**Calculated values of band gap, effective electron mass and volume per atom for crystals that contain lithium**

For 10 crystals that contain lithium, the following table gives the band gap, effective electron mass and volume per atom. These values come from calculations with PBEsol, carried out in GPAW.

| crystal | structure | band gap (eV) | electron mass (mₑ) | volume per atom (Å³) |
|---|---|---|---|---|
| Na3LiS4 | P-3m1 | 1.21 | 0.594 | 20.20 |
| LiNbS2 | P6_3/mmc | 0.65 | 0.516 | 15.43 |
| BaLi3GaTe4 | P-43m | 1.26 | 0.368 | 32.57 |
| LiBiSe2 | R-3m | 0.88 | 0.174 | 23.46 |
| LiInS2 | I-42d | 2.16 | 0.287 | 22.53 |
| LiCl | wurtzite | 5.78 | 0.512 | 20.49 |
| Li2HCl | R-3m | 3.88 | 0.454 | 12.85 |
| Li2AuCl3 | Cmcm | 1.70 | 0.595 | 18.42 |
| Li4ZnCdCl8 | F-43m | 3.88 | 0.397 | 20.20 |
| Cs2LiAgCl4 | P4mm | 2.52 | 0.386 | 28.92 |

Of all the crystals in the table, LiCl has the largest band gap, at 5.78 eV, whereas LiNbS2 has the smallest band gap, at 0.65 eV. Knowing the band gap of a crystal in this table tells us little about its volume per atom, since the two are not related in any evident way.

These calculations cannot tell us whether each of the crystals can be made, and some of them have so far existed only on paper.